### Density, mean nearest-neighbour distance and density of states near the Fermi level of crystals of three elements

The following table contains calculated density, mean nearest-neighbour distance and density of states near the Fermi level for 11 crystals of three elements. The calculations used vdW-DF-cx as implemented in SIESTA. The mean atomic mass is determined by the formula and requires no calculation.

| crystal | structure | density (g/cm³) | mean nearest-neighbour distance (Å) | mean atomic mass (u) | DOS within 0.2 eV of the Fermi level (states/eV per atom) |
|---|---|---|---|---|---|
| Pt5PbSb | P4/mmm | 16.722 | 2.81 | 186.34 | 0.7 |
| NiAgSn8 | C222 | 7.572 | 2.75 | 111.62 | 0.4 |
| La2ScNb | Pmm2 | 6.668 | 3.23 | 103.92 | 1.4 |
| NiPtGe2 | Pmc2_1 | 11.042 | 2.42 | 99.76 | 0.3 |
| Ga5Sb3As2 | R3m | 5.277 | 2.56 | 86.37 | 0.0 |
| BaRh2P2 | I4/mmm | 6.901 | 2.56 | 81.02 | 0.7 |
| LaFeSi | P4/nmm | 6.395 | 2.55 | 74.28 | 0.9 |
| SrNi2Ge2 | I4/mmm | 6.667 | 2.54 | 70.05 | 0.6 |
| Si6PbC | P1 | 4.209 | 2.19 | 48.47 | 0.2 |
| K2IrF6 | P-3m1 | 4.774 | 2.15 | 42.71 | 0.8 |
| LiAl2Rh | Heusler | 4.941 | 2.61 | 40.95 | 0.4 |

The density ranges from 4.209 g/cm³ for Si6PbC to 16.722 g/cm³ for Pt5PbSb. In general, the mean atomic mass is higher where the density is higher. Contrary to this tendency, the mean atomic mass of SrNi2Ge2 (70.05 u) is lower than that of Ga5Sb3As2 (86.37 u), even though the density of SrNi2Ge2 (6.667 g/cm³) is higher than that of Ga5Sb3As2 (5.277 g/cm³). For Ga5Sb3As2, the heavier atoms are more than offset by a larger volume per atom, 27.2 Å³ compared with 17.4 Å³ for SrNi2Ge2, and Ga5Sb3As2 is consequently less dense than SrNi2Ge2.